**Crystals of space group Cm that contain sulfur: minimum direct gap and effective hole mass**

Here are 10 crystals of space group Cm that contain sulfur. Their minimum direct gap and effective hole mass were calculated with optB88-vdW in CP2K. All structures had been relaxed with PBE+D3(BJ) before these runs. The mean atomic mass column is taken from the formula, not calculated.

| crystal | minimum direct gap (eV) | mean atomic mass (u) | hole mass (mₑ) |
|---|---|---|---|
| Sn4Se3S5 | 0.9 | 72.7 | 0.8 |
| WMo2Se3S3 | 1.4 | 78.8 | 0.7 |
| WMo2Se4S2 | 1.2 | 84.0 | 0.8 |
| Hf3SeS5 | 0.9 | 86.1 | 0.4 |
| In3Se2S | 0.4 | 89.1 | 0.1 |
| WMoSe3S | 1.2 | 91.5 | 0.8 |
| In6TeSe4S | 0.7 | 97.0 | 0.3 |
| W2Se3S | 1.3 | 106.1 | 0.8 |
| W4Te3S5 | 1.0 | 106.5 | 0.9 |
| Bi2Sb2Te4SeS | 0.3 | 128.3 | 0.1 |

The effective hole mass averages 0.8 mₑ over the 5 crystals that contain tungsten and 0.3 mₑ over the rest. Crystals with a larger minimum direct gap mostly have a larger effective hole mass too. An exception: WMo2Se3S3 has a larger minimum direct gap than W4Te3S5 (1.4 eV, 1.0 eV), and still its effective hole mass is smaller (0.7 mₑ, 0.9 mₑ). Not all of these crystals are known to be makeable, and some exist only as calculations. These results don't settle that.